Using UPET at the PET-OMat-S level, we obtain the lattice parameter a and density of 11 crystals of space group F-43m that contain sulfur, listed in the table.

| crystal | a (Å) | density (g/cm³) |
|---|---|---|
| ZnSO4 | 7.8562 | 2.212 |
| Cu8SeSO2 | 9.3257 | 5.335 |
| NiPdRh4S8 | 9.8337 | 5.820 |
| CaMgCo4S8 | 9.9622 | 3.739 |
| WSBr | 10.1058 | 7.615 |
| CaZnCr4S8 | 10.3085 | 3.456 |
| FeCu6GeS8 | 10.4735 | 4.430 |
| CsAgMoS4 | 10.7944 | 2.455 |
| LiLu4AlS8 | 10.8502 | 5.149 |
| LiLu4GaS8 | 10.8861 | 5.319 |
| LiLu4InS8 | 11.0358 | 5.328 |

In this table the lattice parameter a and the density show no clear relation. LiLu4InS8 has the largest lattice parameter a in the table (11.0358 Å), and ZnSO4 has the smallest lattice parameter a (7.8562 Å). Going down the group in the series LiLu4AlS8 10.8502 Å, LiLu4GaS8 10.8861 Å, LiLu4InS8 11.0358 Å, we see the lattice parameter a increase step by step. The 3 crystals that contain lutetium have a mean lattice parameter a of 10.9240 Å, and the others have one of 9.8325 Å.

Calculations of this kind leave open whether each crystal can actually be made, and some of the crystals exist only on paper.